Values of mean nearest-neighbour distance, minimum direct gap, refractive index and static permittivity for a set of crystals that contain chlorine

The table lists mean nearest-neighbour distance, minimum direct gap, refractive index and static permittivity for 6 crystals that contain chlorine. I calculated every value with r2SCAN, running the unnamed code. Whether all of these crystals can be made is not something these calculations tell us. Some are known only on paper.

| crystal | mean nearest-neighbour distance (Å) | minimum direct gap (eV) | long-wavelength refractive index | static relative permittivity |
|---|---|---|---|---|
| Cs2PtCl6 (Fm-3m) | 2.63 | 2.29 | 1.73 | 5.0 |
| Cs4TiGeCl12 (R-3m) | 2.63 | 2.57 | 1.70 | 5.6 |
| Cs2LiYCl6 (Fm-3m) | 2.83 | 5.46 | 1.68 | 9.4 |
| Cs2ZrCl6 (Fm-3m) | 2.75 | 4.11 | 1.67 | 6.0 |
| Cs4HfGeCl12 (R-3m) | 2.67 | 3.03 | 1.66 | 5.5 |
| RbCl (rock salt) | 3.31 | 5.55 | 1.50 | 4.8 |

On the whole, the minimum direct gap rises with the mean nearest-neighbour distance in this table.